For this table we took 8 crystals of space group Cmcm and ran PBEsol calculations in VASP to get their maximum zone-centre phonon frequency without LO shift and Grüneisen parameter.

```
crystal	max. phonon at Γ, no LO shift (cm⁻¹)	Grüneisen parameter at 300 K
BaPb	103.24	1.33
VAlB	862.13	1.43
SrPb	117.61	1.45
AlMoB	777.32	1.60
YGe	211.93	1.56
CaGa	217.28	1.04
LaPd	125.19	1.57
HfAl	400.26	1.48
```

The largest Grüneisen parameter in the table belonged to AlMoB (1.60), and the smallest Grüneisen parameter belonged to CaGa (1.04). Here Grüneisen parameter did not follow maximum zone-centre phonon frequency without LO shift in either direction in any clear way.